**Table of band gap and formation energy for crystals that contain mercury**

Using LDA in ABINIT 10.8.3, we calculate the band gap and formation energy for each of 7 crystals that contain mercury. The table shows the values.

| crystal | band gap (eV) | formation energy (eV/atom) |
|---|---|---|
| Ba2SrHg3 (P-3m1) | 0.000 | -0.61 |
| Cd2HgTeS2 (P3m1) | 0.000 | -0.42 |
| BaSr2Hg3 (P-3m1) | 0.000 | -0.61 |
| Cd2HgS3 (P3m1) | 0.261 | -0.55 |
| Zn2HgS3 (P3m1) | 0.636 | -0.65 |
| Mg2HgS3 (P3m1) | 1.017 | -1.09 |
| Be2HgS3 (P3m1) | 1.111 | -0.76 |

In most cases, a higher formation energy goes with a smaller band gap. Cd2HgS3 and Ba2SrHg3 go against this tendency. The formation energy of Cd2HgS3 is higher (-0.55 eV/atom against -0.61 eV/atom), yet its band gap is larger (0.261 eV against 0.000 eV).